### The formation energy and maximum atomic spin moment of crystals that contain iron

The table below lists the formation energy and maximum atomic spin moment of 16 crystals that contain iron, all of which were calculated with LDA in GPAW.

```
crystal             formation energy (eV/atom)  max. spin moment of an atom (μB)
FeHO2 (Pmn2_1)                          -1.492                              0.90
Fe2O3 (R-3c)                            -1.584                              0.92
MnFe3Ge8 (C222)                         -0.175                              1.14
Fe3ReGe8 (C222)                         -0.123                              1.38
Cr3Fe2 (C2/m)                            0.059                              1.52
Fe3Cu (Cu3Au type)                       0.119                              1.71
FeSbO3 (R3m)                            -1.414                              2.17
Fe2NiCu (Cm)                             0.101                              2.23
FeCu (P4/mmm)                            0.179                              2.24
FeCu3 (Cu3Au type)                       0.248                              2.34
FeNi4PdPt2 (Pmmm)                       -0.077                              2.72
FePd (P4/mmm)                            0.010                              2.73
MnFeNi6 (P4/mmm)                        -0.049                              2.78
Ba2TaFeO6 (P4/mmm)                      -2.905                              2.85
FePd3Pt4 (P-4m2)                        -0.076                              3.02
ScFe2BiO6 (R3)                          -2.023                              3.39
```

The two ends of the range of maximum atomic spin moment are ScFe2BiO6, with the largest maximum atomic spin moment of 3.39 μB, and FeHO2, with the smallest maximum atomic spin moment of 0.90 μB. Knowing the formation energy of a crystal in this table does not give a clear indication of its maximum atomic spin moment.

Calculations like these do not establish whether all of the crystals can be made in practice, and some of them exist only on paper.